I've put the ionisation energy, electron affinity and band gap of 6 sheets that contain selenium into the table below. The figures come from r2SCAN+SOC calculations run in the unnamed plane-wave code.

| crystal | ionisation energy (eV) | electron affinity (eV) | band gap (eV) |
|---|---|---|---|
| HfSe2 | 6.6 | 5.46 | 1.150 |
| TiSn3SeS7 | 6.8 | 5.97 | 0.779 |
| WMoSe4 | 5.3 | 3.89 | 1.387 |
| HfSeS | 6.8 | 5.68 | 1.123 |
| ZrHfSnSe6 | 6.0 | 5.71 | 0.326 |
| ZrPtSnSe6 | 5.9 | 5.05 | 0.866 |

WMoSe4 has the largest band gap in the table, at 1.387 eV, and ZrHfSnSe6 the smallest, at 0.326 eV. The table suggests that the electron affinity tends to be smaller in crystals whose band gap is larger, at least as a rule.

The trend breaks down for HfSe2 and ZrPtSnSe6. Although HfSe2 has the larger band gap of the two (1.150 eV and 0.866 eV), its electron affinity is larger than that of ZrPtSnSe6 (5.46 eV and 5.05 eV). The 3 crystals that contain tin have a mean band gap of 0.657 eV, compared with 1.220 eV for the rest.